Worked example: ionisation energy and minimum direct gap of films with (110) faces

We start from 16 films with (110) faces. For each of them the table gives the ionisation energy and minimum direct gap, calculated at the r2SCAN+rVV10 level with VASP. Keep in mind that the geometries come from a PBE relaxation carried out beforehand.

| crystal | crystal structure | film | ionisation energy (eV) | minimum direct gap (eV) |
|---|---|---|---|---|
| HfO2(110) | I4_1/amd | 7.1 Å | 6.2 | 3.84 |
| LuN(110) | rock salt | 10.1 Å | 3.3 | 0.99 |
| Sn2H(110) | – | 9 Å, H-capped, H at the surface | 4.7 | 0.62 |
| NbN(110) | I4_1md | 7.2 Å | 2.9 | 0.24 |
| Sn(110) | diamond | 9.4 Å, H-capped | 4.7 | 0.62 |
| Y2Sc2InN5(110) | I4/mmm | 7.1 Å | 3.6 | 0.76 |
| GeSn(110) | zinc blende | 8.8 Å, H-capped | 4.7 | 0.87 |
| SiO2(110) | C222_1 | 4.4 Å | 8.7 | 6.16 |
| In2Se3(110) | Imm2 | 11.6 Å | 6.3 | 1.60 |
| C(110) | diamond | 6.3 Å, H-capped | 3.4 | 2.64 |
| AlHO2(110) | Pnma | 6.9 Å | 6.2 | 4.03 |
| YScN2(110) | P4/mmm | 11.8 Å | 3.4 | 0.45 |
| HfSnO4(110) | C2/m | 11.3 Å | 7.6 | 2.86 |
| TiC(110) | zinc blende | 11.7 Å | 3.7 | 0.51 |
| BP(110) | – | 11 Å, P at the surface | 5.8 | 1.40 |
| AlAs(110) | zinc blende | 4.1 Å | 5.9 | 2.49 |

No crystal in the table exceeds SiO2(110) in minimum direct gap (6.16 eV), and none falls below NbN(110) (0.24 eV). Compare the ionisation energy with the minimum direct gap: where one is higher, the other is usually larger too. Sn2H(110) and C(110) go against this. The ionisation energy is higher for Sn2H(110) (4.7 eV) than for C(110) (3.4 eV), whereas the minimum direct gap of Sn2H(110), 0.62 eV, is smaller than that of C(110), 2.64 eV. A second exception is TiC(110) compared with LuN(110): the ionisation energy of TiC(110) is higher (3.7 eV against 3.3 eV), yet its minimum direct gap is smaller (0.51 eV against 0.99 eV). Averaged over the 4 crystals that contain oxygen, the minimum direct gap is 4.22 eV. For the remaining crystals the average is 1.10 eV. Compare In2Se3(110) and AlHO2(110). The ionisation energy hardly differs (6.3 eV against 6.2 eV), while the minimum direct gap differs clearly (1.60 eV against 4.03 eV).